Listed below are 10 crystals that contain cobalt with their mean nearest-neighbour distance, density and maximum atomic spin moment. All values were calculated with PBE in VASP 6.6.1. Volumes calculated with PBE are usually slightly larger than measured ones, so the densities come out slightly too low.

```
crystal    structure  mean nearest-neighbour distance (Å)  density (g/cm³)  max. spin moment of an atom (μB)
Al3CoN           R3m                                1.900              3.9                               0.6
YHfFe2Co2       Imm2                                2.602              9.3                               2.0
TiCo2Pd         P4mm                                2.531              8.5                               1.8
AlCo       NiAs type                                2.488              5.8                               0.7
CoCu2       fluorite                                2.396              7.3                               1.6
CoSe2           Pa-3                                2.423              7.2                               0.7
CoNi3Cu8       Pm-3m                                2.381              7.4                               1.6
V4CoNiPt2         Pm                                2.566             11.1                               0.9
Fe3CoPt4        C2/m                                2.674             15.0                               3.0
VCo3NiMo          C2                                2.517              9.0                               0.8
```

The largest maximum atomic spin moment in the table is found for Fe3CoPt4 (3.0 μB), and the smallest for Al3CoN (0.6 μB). A tendency can be seen for the maximum atomic spin moment to be larger where the density is higher. This does not hold for V4CoNiPt2 and TiCo2Pd. The density of V4CoNiPt2 is higher (11.1 g/cm³ against 8.5 g/cm³), but its maximum atomic spin moment is smaller, at 0.9 μB against 1.8 μB.